# Films that contain platinum compared by density of states near the Fermi level and work function

For 17 films that contain platinum, the table gives density of states near the Fermi level and work function. The values come from PBEsol calculations that I run in GPAW with local orbitals.

```
crystal,crystal structure,film,DOS within 0.2 eV of the Fermi level (states/eV per atom),work function (eV)
CoPt(111),–,"8 Å, Pt at the surface",0.908,5.58
Pt2Mo(001),–,"12 Å, Pt at the surface",0.868,5.58
ZnPt3(111),Cu3Au type,4.5 Å,1.067,5.46
PtMo(001),Pmma,19.7 Å,0.815,5.29
TiPtSiGe(100),–,"7 Å, Pt at the surface",0.695,5.00
PdPtSi2(100),Pmn2_1,3.5 Å,0.641,4.90
PtTe2(10-10),CdI2 type,14.0 Å,0.389,4.87
Pt2SiGe(010),P2_1/m,3.6 Å,0.626,4.80
PtSi(001),Pnma,11.9 Å,0.298,4.78
PtTe(10-11),R-3m,13.5 Å,0.544,4.69
Al2Pt(110),–,"8 Å, Al at the surface",0.432,4.55
Pt6Si3GeSn2(100),–,"7 Å, Sn at the surface",0.338,4.45
AlInPt(110),–,"8 Å, In at the surface",0.449,4.42
Pt4Si2GeSn(100),–,"10 Å, Sn at the surface",0.244,4.38
Pt4Si2GePb(100),–,"10 Å, Pb at the surface",0.275,3.93
PtPb4(100),P4/nbm,13.4 Å,0.541,3.80
Zr2Pt6Si3Ge(100),–,"7 Å, Zr at the surface",0.385,3.19
```

Pt4Si2GeSn(100) has the lowest density of states near the Fermi level, 0.244 states/eV per atom, and ZnPt3(111) the highest, 1.067 states/eV per atom. On the whole, the work function rises with the density of states near the Fermi level: where the density of states near the Fermi level is higher, the work function tends to be larger too. PtPb4(100) and PtSi(001) go against this: PtPb4(100) has the higher density of states near the Fermi level (0.541 states/eV per atom against 0.298 states/eV per atom), yet its work function is smaller, 3.80 eV against 4.78 eV. Another exception comes from PtTe(10-11) and PtTe2(10-10). The density of states near the Fermi level of PtTe(10-11) is higher, at 0.544 states/eV per atom compared with 0.389 states/eV per atom for PtTe2(10-10), but PtTe(10-11) still shows a work function of 4.69 eV, which is smaller than the 4.87 eV of PtTe2(10-10). Of the crystals in the table, 8 contain silicon. Their mean density of states near the Fermi level is 0.438 states/eV per atom, against 0.668 states/eV per atom for the others. PtTe2(10-10) and Zr2Pt6Si3Ge(100) have nearly the same density of states near the Fermi level, 0.389 states/eV per atom and 0.385 states/eV per atom, but their work function differs clearly: 4.87 eV against 3.19 eV.